Calculations with SevenNet-l3i5, performed in SevenNet, provide the density and volume per atom of the 12 crystals that contain niobium gathered in the following table.

| crystal | structure | density (g/cm³) | volume per atom (Å³) |
|---|---|---|---|
| TiNbS4 | Cmmm | 3.7 | 20.304 |
| NbCd | Pmma | 8.9 | 19.118 |
| NbMoAs2 | P-6m2 | 8.1 | 17.342 |
| TaNbAsP | Cm | 9.3 | 17.007 |
| YNbPb2O6 | P4/mmm | 7.5 | 15.293 |
| Nb3AlC2 | P6_3/mmc | 6.7 | 13.679 |
| LuNbO4 | P2/c | 7.6 | 12.011 |
| Nb2CN | R-3m | 7.8 | 11.230 |
| LiNbO3 | R3c | 4.4 | 11.118 |
| TaNb2N3 | Amm2 | 10.2 | 11.066 |
| TiTaNbC3 | P3m1 | 9.0 | 10.992 |
| NbV3O8 | Cmmm | 4.7 | 10.983 |

Knowing the volume per atom of a crystal in this set says little about its density. Density follows directly from two quantities: the mean atomic mass and the volume per atom. Dividing the first, in u, by the second, in Å³, and multiplying by 1.6605 yields g/cm³. Although the volume per atom of LiNbO3 (11.118 Å³) is close to that of TaNb2N3 (11.066 Å³), the density is quite different: 4.4 g/cm³ for LiNbO3 against 10.2 g/cm³ for TaNb2N3.